Calculated maximum atomic spin moment and density of crystals of space group P2/m

The following table gives calculated values for 8 crystals of space group P2/m: the maximum atomic spin moment and density, obtained with rev-vdW-DF2 in VASP.

\begin{tabular}{lrr}
\hline
crystal & max. spin moment of an atom (μB) & density (g/cm³) \\
\hline
FeCuI4 & 3.41 & 5.74 \\
MnCdCl4 & 4.44 & 3.60 \\
CrPt3Se8 & 2.75 & 8.55 \\
TaFeTe4 & 0.75 & 8.05 \\
VCrTe4 & 2.68 & 6.73 \\
Mn2TeSeS2 & 2.79 & 5.30 \\
Zr2HfVSe8 & 1.25 & 6.10 \\
VPtTe2S2 & 1.40 & 7.01 \\
\hline
\end{tabular}

The highest density belongs to CrPt3Se8, at 8.55 g/cm³. The lowest density belongs to MnCdCl4, at 3.60 g/cm³. On the whole, the density and the maximum atomic spin moment move in opposite directions: where the density is higher, the maximum atomic spin moment is mostly smaller. An exception can be seen in CrPt3Se8 and Zr2HfVSe8. With a density of 8.55 g/cm³ against 6.10 g/cm³, CrPt3Se8 has the higher density, and still its maximum atomic spin moment is larger: 2.75 μB against 1.25 μB for Zr2HfVSe8.